The table below lists the lattice parameters a of 12 crystals of the WC type, calculated with EAM in LAMMPS. The mean atomic mass in the table is not a calculated result but follows directly from the chemical formula.

```
crystal	mean atomic mass (u)	a (Å)
NiCu	61.1	2.51
NiPt	126.9	2.65
TiAg	77.9	2.90
CuAg	85.7	2.79
TiNi	53.3	2.80
AlCu	45.3	2.67
AgPt	151.5	2.73
FeNi	57.3	2.51
TiTa	114.4	2.91
TiAl	37.4	2.89
AgPd	107.1	2.79
MgTi	36.1	2.95
```

The mean lattice parameter a is 2.89 Å among the 5 crystals that contain titanium and 2.66 Å among the others. The values in the table reveal no clear connection between mean atomic mass and lattice parameter a.